# Table of crystals of three elements: bulk modulus and linear thermal expansion coefficient at 300 K

Calculated bulk modulus and linear thermal expansion coefficient at 300 K are given for 10 crystals of three elements. The calculations were done with r2SCAN in VASP. Unlike the other columns, the mean atomic mass is taken from the formula. No calculation is needed for it.

```
crystal                bulk modulus (GPa)  mean atomic mass (u)  linear thermal expansion at 300 K (×10⁻⁶/K)
HfPtSi (Pnma)                      208.52                133.89                                          7.8
HfRuSi (Pnma)                      208.17                102.55                                          6.1
Mg2TeSe (P-4m2)                     43.43                 63.80                                          6.1
PtSnO4 (P2/m)                      209.24                 62.96                                          5.7
Ni2SiGe3 (Pn-3m)                   132.88                 60.56                                         12.2
Mo3P2C (R32)                       258.77                 60.30                                          5.6
Co3IrSi4 (R3)                      249.92                 60.17                                          8.6
NiSiGe (half-Heusler)              138.37                 53.14                                         11.4
Ni4Si5Ge3 (P-43m)                  140.71                 49.42                                         11.3
GaB3N4 (P-43m)                     319.54                 19.77                                          2.9
```

At the top of the range in linear thermal expansion coefficient at 300 K stands Ni2SiGe3, with 12.2 ×10⁻⁶/K. At the bottom stands GaB3N4, with 2.9 ×10⁻⁶/K. A tendency is seen between bulk modulus and linear thermal expansion coefficient at 300 K. Where the bulk modulus is higher, the linear thermal expansion coefficient at 300 K is mostly smaller. Against this tendency, the linear thermal expansion coefficient at 300 K of Ni4Si5Ge3 (11.3 ×10⁻⁶/K) is larger than that of Mg2TeSe (6.1 ×10⁻⁶/K), although Ni4Si5Ge3 has a higher bulk modulus (140.71 GPa against 43.43 GPa). Co3IrSi4 and HfRuSi also go against the tendency. Co3IrSi4 has the higher bulk modulus (249.92 GPa against 208.17 GPa). Yet its linear thermal expansion coefficient at 300 K is larger than that of HfRuSi: 8.6 ×10⁻⁶/K against 6.1 ×10⁻⁶/K.